### Table of formation energy, volume per atom and density for crystals that contain lithium

The table lists the formation energy, volume per atom and density of 8 crystals that contain lithium, calculated with MACE-MPA-0 in MACE.

```json
[
  {"crystal": "Li3BrCl2 (P-6m2)", "formation energy (eV/atom)": -1.773, "volume per atom (Å³)": 18.9, "density (g/cm³)": 2.507},
  {"crystal": "LiGePb (P6_3/mmc)", "formation energy (eV/atom)": -0.037, "volume per atom (Å³)": 23.1, "density (g/cm³)": 6.876},
  {"crystal": "Li3N (ReO3 type)", "formation energy (eV/atom)": -0.382, "volume per atom (Å³)": 14.6, "density (g/cm³)": 0.991},
  {"crystal": "Li2HCl (R-3m)", "formation energy (eV/atom)": -1.084, "volume per atom (Å³)": 13.3, "density (g/cm³)": 1.569},
  {"crystal": "Li2HfO3 (C2/m)", "formation energy (eV/atom)": -2.931, "volume per atom (Å³)": 10.3, "density (g/cm³)": 6.470},
  {"crystal": "Li5SbO (F-43m)", "formation energy (eV/atom)": -0.883, "volume per atom (Å³)": 17.2, "density (g/cm³)": 2.385},
  {"crystal": "Li9Sb2As (Cmcm)", "formation energy (eV/atom)": -0.644, "volume per atom (Å³)": 18.6, "density (g/cm³)": 2.841},
  {"crystal": "LiTa2CuO6 (R32)", "formation energy (eV/atom)": -2.508, "volume per atom (Å³)": 11.2, "density (g/cm³)": 7.820}
]
```

Crystals with a larger volume per atom tend to have a higher formation energy as well. The tendency does not hold for Li3BrCl2 and Li3N: the volume per atom of Li3BrCl2 is larger (18.9 Å³ against 14.6 Å³), but its formation energy, −1.773 eV/atom, is lower than that of Li3N, −0.382 eV/atom. The mean volume per atom is 12.9 Å³ for the 3 crystals that contain oxygen and 17.7 Å³ for all others.